The table below lists the mean nearest-neighbour distance, formation energy and density of 9 crystals of three elements, calculated with LDA in SIESTA 5.4.2.

```
crystal,mean nearest-neighbour distance (Å),formation energy (eV/atom),density (g/cm³)
GeTeSe (P3m1),2.696,-0.05,6.391
In2SeS (R3m),2.582,-0.59,5.305
Ga2TeSe (P3m1),2.490,-0.41,5.426
HfSnS4 (C2/m),2.530,-1.20,5.581
CoNiSi2 (Pmn2_1),2.243,-0.63,6.349
GeSeS (P2_1/m),2.464,-0.32,5.064
ZnSn3O4 (R3m),2.121,-1.37,6.218
TiNiGe (half-Heusler),2.405,-0.75,6.951
ScAlO3 (R32),1.939,-3.78,4.069
```

The formation energy ranged from -3.78 eV/atom for ScAlO3 to -0.05 eV/atom for GeTeSe. There was a general trend in the table for the formation energy to be higher when the mean nearest-neighbour distance was larger. An exception to this was found in In2SeS compared with GeSeS: 2.582 Å against 2.464 Å for the mean nearest-neighbour distance, which is larger for In2SeS, but -0.59 eV/atom against -0.32 eV/atom for the formation energy, which is lower for In2SeS. Likewise, HfSnS4 had a larger mean nearest-neighbour distance than CoNiSi2, 2.530 Å as opposed to 2.243 Å, while the formation energy of HfSnS4 was lower than that of CoNiSi2, -1.20 eV/atom as opposed to -0.63 eV/atom. Averaged over the 4 crystals that contain selenium, the formation energy was -0.34 eV/atom. For the remaining crystals the mean was -1.55 eV/atom.